Below are 10 crystals that contain carbon with their elastic constant C44, density and elastic constant C13, each calculated in UPET using PET-OMAD-S.

| crystal | C44 (GPa) | density (g/cm³) | C13 (GPa) |
|---|---|---|---|
| ZrNbWC3 (P3m1) | 200.20 | 9.965 | 204.8 |
| Zr3HfWC5 (R3m) | 193.60 | 9.630 | 151.3 |
| TaVC2 (P4/mmm) | 123.44 | 10.634 | 128.9 |
| ZrNbSiC (R3m) | 47.62 | 6.305 | 120.5 |
| TiTa2NbC4 (I-4m2) | 118.85 | 10.671 | 119.4 |
| YTaC2 (R-3m) | 178.91 | 9.517 | 114.0 |
| ZrZnAgC2 (I-4m2) | 0.97 | 5.233 | 69.5 |
| Si5Ge4Sn3C4 (P3m1) | 45.34 | 4.968 | 64.2 |
| Ga4C3 (R-3m) | 81.94 | 6.050 | 59.9 |
| ZrSiGeC (P3m1) | 32.11 | 4.671 | 37.1 |

Across the table, elastic constants C13 and elastic constants C44 mostly rise together. Compare ZrNbSiC with YTaC2: the elastic constant C13 of ZrNbSiC is higher at 120.5 GPa (against 114.0 GPa), but its elastic constant C44 of 47.62 GPa is lower than the 178.91 GPa of YTaC2.